For 10 crystals of space group P4/mmm we calculated the mean nearest-neighbour distance, reflectance at 589 nm and density with r2SCAN in VASP, and the table collects those values.

| crystal | mean nearest-neighbour distance (Å) | reflectance at 589 nm (%) | density (g/cm³) |
|---|---|---|---|
| SrCaSn2O6 | 2.185 | 11 | 5.784 |
| SrCaZr2O6 | 2.231 | 13 | 4.779 |
| Sr2TaAlO6 | 2.084 | 13 | 6.588 |
| Ba2ZrHfO6 | 2.259 | 13 | 7.254 |
| Ca2ZrTiO6 | 2.113 | 15 | 4.097 |
| Ba2ZrTiO6 | 2.187 | 17 | 6.130 |
| ZrSnPb2O6 | 2.214 | 19 | 8.619 |
| Ca6SiSnO2 | 2.578 | 28 | 3.212 |
| CdHgS2 | 2.746 | 30 | 7.542 |
| RuSi2 | 2.377 | 34 | 6.088 |

There's a tendency here. Where the mean nearest-neighbour distance is larger, the reflectance at 589 nm is usually higher as well. Against the trend, Ba2ZrHfO6 has a larger mean nearest-neighbour distance than Ba2ZrTiO6, 2.259 Å against 2.187 Å, and a reflectance at 589 nm that is lower, 13 % against 17 %.